Calculated band gap, electron affinity and ionisation energy for films that contain germanium

Listed here are 17 films that contain germanium with their band gap, electron affinity and ionisation energy. These are calculated values, obtained with HSE06@PBE in GPAW 26.7.0, not measurements. Before these calculations, the structures had been relaxed with another method, r2SCAN.

| crystal | crystal structure | film | band gap (eV) | electron affinity (eV) | ionisation energy (eV) |
|---|---|---|---|---|---|
| Al2Ge2O7(001) | C2/c | 13.7 Å | 5.386 | 3.803 | 9.19 |
| ZrGeO4(001) | I4_1/a | 10.5 Å | 5.847 | 2.907 | 8.75 |
| Ge2SnO6(001) | C2/c | 10.6 Å | 2.900 | 5.679 | 8.58 |
| SiGeO4(001) | P2/c | 7.0 Å | 4.800 | 3.729 | 8.53 |
| GeO2(001) | rutile | 7.2 Å | 2.322 | 6.009 | 8.33 |
| ZrSiGe2O8(010) | Cmmm | 9.6 Å | 3.837 | 4.381 | 8.22 |
| HfGeO4(010) | Cmmm | 9.9 Å | 2.708 | 5.490 | 8.20 |
| Si3Ge(110) | Pmma | 4.1 Å, H-capped | 3.394 | 2.766 | 6.16 |
| MgGeP2(110) | I-42d | 4.1 Å | 2.084 | 3.999 | 6.08 |
| CsGeBr2Cl(010) | Cm | 16.0 Å | 3.045 | 2.994 | 6.04 |
| GeSiC2(100) | P-4m2 | 4.7 Å, H-capped | 3.697 | 1.796 | 5.49 |
| Si3Ge2Sn(11-20) | P3m1 | 6.0 Å, H-capped | 2.096 | 2.998 | 5.09 |
| Ge2TeSe(010) | Cm | 12.1 Å | 1.085 | 3.980 | 5.07 |
| SiGe2(100) | Imma | 7.9 Å, H-capped | 1.866 | 2.981 | 4.85 |
| SiGe(110) | zinc blende | 11.8 Å, H-capped | 1.571 | 3.196 | 4.77 |
| SiGe3(100) | C2/m | 19.5 Å, H-capped | 1.254 | 3.420 | 4.67 |
| Mg2Ge(111) | antifluorite | 7.3 Å | 1.163 | 2.445 | 3.61 |

The band gap ranges from 1.085 eV for Ge2TeSe(010) to 5.847 eV for ZrGeO4(001). The ionisation energy and the band gap tend to go together here. Where the ionisation energy is higher, the band gap is mostly larger as well. GeO2(001) and GeSiC2(100) show an exception. The ionisation energy is higher for GeO2(001) (8.33 eV, against 5.49 eV for GeSiC2(100)), yet the band gap of GeO2(001) is smaller: 2.322 eV against 3.697 eV. ZrGeO4(001) and Ge2SnO6(001) have nearly the same ionisation energy (8.75 eV and 8.58 eV), but clearly different band gaps: 5.847 eV and 2.900 eV. For the 7 crystals that contain oxygen, the mean band gap comes to 3.971 eV. The remaining crystals give a mean of 2.126 eV.